### The volume per atom, formation energy, density of states near the Fermi level and density of crystals that contain palladium

My calculations with PBEsol in VASP gave the volume per atom, formation energy, density of states near the Fermi level and density of the 8 crystals that contain palladium shown in the table.

| crystal | structure | volume per atom (Å³) | formation energy (eV/atom) | DOS within 0.2 eV of the Fermi level (states/eV per atom) | density (g/cm³) |
|---|---|---|---|---|---|
| CoPd2Si6 | I4/mmm | 14.538 | -0.40 | 0.2 | 5.59 |
| NiPdSn2 | Pmc2_1 | 17.693 | -0.41 | 0.3 | 9.44 |
| LaPdSn | P-62m | 23.176 | -0.97 | 0.3 | 8.69 |
| Al3CdPd2 | Fmm2 | 16.721 | -0.46 | 0.4 | 6.72 |
| CaZrPd2Pb | Cmmm | 20.657 | -0.59 | 0.5 | 8.86 |
| Pd4S | P-42_1c | 14.430 | -0.23 | 0.5 | 10.54 |
| NiPd2WSi2 | P3m1 | 13.290 | -0.29 | 0.6 | 10.65 |
| TaPdSi | P-62m | 14.805 | -0.61 | 0.8 | 11.79 |

There is a rough trend in the table. The crystals with a higher density of states near the Fermi level usually also have a higher density. For Al3CdPd2 and NiPdSn2, the relation is reversed. The density of states near the Fermi level of Al3CdPd2 is higher (0.4 states/eV per atom against 0.3 states/eV per atom), but its density is lower (6.72 g/cm³ against 9.44 g/cm³). I found the highest density of states near the Fermi level for TaPdSi, at 0.8 states/eV per atom, while the lowest belongs to CoPd2Si6, at 0.2 states/eV per atom.